Calculated mean nearest-neighbour distance and density across crystals of space group Pm-3m

Here are 8 crystals of space group Pm-3m with their mean nearest-neighbour distance and density. None of these numbers were measured. They come from WC calculations run in Quantum ESPRESSO 7.5.

\begin{tabular}{lrr}
\hline
crystal & mean nearest-neighbour distance (Å) & density (g/cm³) \\
\hline
HfRh3B & 2.2134 & 12.1 \\
Y3TlC & 2.6355 & 7.0 \\
CaCd3F8 & 2.3391 & 5.6 \\
Ba3AsN & 2.9064 & 5.4 \\
Ti3AlC & 2.2441 & 4.3 \\
Ti3AlGe & 2.5059 & 4.1 \\
Ca3SnO & 2.5857 & 3.9 \\
Ti3AlSi & 2.4663 & 3.5 \\
\hline
\end{tabular}

The density and the mean nearest-neighbour distance vary here without a clear connection. The series Ti3AlC 2.2441 Å, Ti3AlSi 2.4663 Å, Ti3AlGe 2.5059 Å swaps one element for the next one down its group. The mean nearest-neighbour distance increases at each step. At the top for mean nearest-neighbour distance stands Ba3AsN, with 2.9064 Å. At the bottom stands HfRh3B, with 2.2134 Å.